## Crystals of space group R-3m, with calculated mean nearest-neighbour distance, elastic constant C11 and elastic constant C13

Listed below are 8 crystals of space group R-3m together with their mean nearest-neighbour distance, elastic constant C11 and elastic constant C13. The values come from rVV10 calculations performed in the unnamed plane-wave code.

| crystal | mean nearest-neighbour distance (Å) | C11 (GPa) | C13 (GPa) |
|---|---|---|---|
| Ge4Te3Se | 2.713 | 82.5 | 15.0 |
| Sc2TeSe2 | 2.725 | 86.8 | 15.7 |
| Sc2Te2Se | 2.857 | 80.2 | 15.1 |
| Sc2GeTe4 | 2.933 | 71.9 | 18.6 |
| Sc2PbTe4 | 2.997 | 64.5 | 19.4 |
| Bi2TeSe2 | 3.004 | 75.6 | 25.7 |
| GeSb2Te4 | 3.053 | 76.4 | 23.9 |
| GeI2 | 3.056 | 38.2 | 10.7 |

The elastic constants C11 and mean nearest-neighbour distances broadly run against each other: where the elastic constant C11 is higher, the mean nearest-neighbour distance is mostly smaller. One departure concerns GeSb2Te4 and Sc2GeTe4. The elastic constant C11 is 76.4 GPa for GeSb2Te4 and 71.9 GPa for Sc2GeTe4, while the mean nearest-neighbour distance is 3.053 Å and 2.933 Å respectively, so the mean nearest-neighbour distance of GeSb2Te4 is larger despite the higher elastic constant C11. The mean nearest-neighbour distance is largest for GeI2 and smallest for Ge4Te3Se, with values of 3.056 Å and 2.713 Å respectively.